# Band gaps of crystals that contain barium

This table gives calculated values of the band gaps for 6 crystals that contain barium, obtained with vdW-DF in SIESTA. All calculations used structures previously relaxed with r2SCAN. The mean atomic mass is not a calculated result. It follows directly from the chemical formula.

```
crystal,mean atomic mass (u),band gap (eV)
Ba3Zr2HfO9 (P4/mmm),61.13,3.3
Ba3HfSn2O9 (P4/mmm),64.79,1.4
KBaGeO3F (P-6m2),45.15,3.0
Ba2TiNbO6 (P4/mmm),51.14,0.0
BaSrTiNbO6 (Pmmm),46.17,0.0
BaRu2As2 (I4/mmm),97.86,0.0
```

Sorted by band gap, the crystals show no systematic order in mean atomic mass.